The table lists the maximum atomic spin moment and gap between filled and empty levels of 7 point defects in crystals that contain oxygen, as calculated with HSE06 in the unnamed code. The structures used here had been relaxed beforehand with rVV10.

```
crystal   crystal structure                                                                     defect  max. spin moment of an atom (μB)  gap between filled and empty levels (eV)
WMoO6                    Pm                                                 Ta-doped, cell of 32 atoms                             0.671                                       1.9
SnO                  Pmn2_1  H interstitial, +2.4% biaxial strain in the (010) plane, cell of 33 atoms                             0.065                                       0.6
PbO                    Pbcm                                                 In-doped, cell of 32 atoms                             0.091                                       1.4
CrO3                   Ama2                           16.7% P, −1.2% biaxial strain in the (001) plane                             2.175                                       1.3
CoH2O2                 C2/m                                                 Fe-doped, cell of 50 atoms                             3.511                                       2.6
MnFeH4O4               P2/m                                                 Cu-doped, cell of 40 atoms                             4.308                                       0.6
CuSiO3                 Pmma                                                 Te-doped, cell of 40 atoms                             0.789                                       0.3
```

No clear relation between the maximum atomic spin moment and the gap between filled and empty levels is seen in this table. The largest maximum atomic spin moment in the table is found for Cu-doped MnFeH4O4 (4.308 μB), the smallest for the H interstitial in SnO (0.065 μB).